The workflow computed Debye temperature and mean nearest-neighbour distance for 13 crystals of three elements. It used r2SCAN as the method and the unnamed code as the program. The results are collected in the following table. The mean atomic mass is not a calculated result. It follows directly from the chemical formula.

| crystal | structure | elastic Debye temperature (K) | mean nearest-neighbour distance (Å) | mean atomic mass (u) |
|---|---|---|---|---|
| BaTiO3 | cubic perovskite | 624.6 | 2.16 | 46.6 |
| In2BiAs | P-4m2 | 186.4 | 2.74 | 128.4 |
| In2SbAs | P-4m2 | 220.4 | 2.71 | 106.6 |
| Li2NbF6 | P-31m | 440.1 | 1.99 | 24.5 |
| LuWO4 | Cmmm | 431.1 | 1.99 | 70.5 |
| GaIn6P7 | R3 | 319.7 | 2.49 | 69.7 |
| CdBiO3 | R3 | 292.4 | 2.17 | 73.9 |
| NaTaO3 | cubic perovskite | 606.2 | 2.14 | 50.4 |
| ScWO4 | Cmmm | 538.9 | 1.97 | 48.8 |
| Mg3CdS4 | P-43m | 314.0 | 2.46 | 39.2 |
| LaWO4 | Cmmm | 363.1 | 2.03 | 64.5 |
| CeSnO4 | R-3m | 428.6 | 2.23 | 53.8 |
| ZnCd5O6 | P31m | 233.0 | 2.10 | 60.3 |

The data show an inverse tendency. A higher mean atomic mass generally comes with a lower Debye temperature. Compare LuWO4 with Mg3CdS4. The mean atomic mass is 70.5 u for LuWO4 and 39.2 u for Mg3CdS4, so it is higher for LuWO4. The Debye temperature is 431.1 K for LuWO4 and 314.0 K for Mg3CdS4, which is higher for LuWO4. A further exception concerns BaTiO3 and Li2NbF6. Of the two, BaTiO3 has the higher mean atomic mass: 46.6 u compared with 24.5 u. Yet the Debye temperature of BaTiO3 is higher than that of Li2NbF6: 624.6 K compared with 440.1 K. The highest Debye temperature in the table is that of BaTiO3, 624.6 K. The lowest is that of In2BiAs, 186.4 K. Consider the 3 crystals that contain indium. Their Debye temperature averages 242.2 K. The remaining crystals average 427.2 K.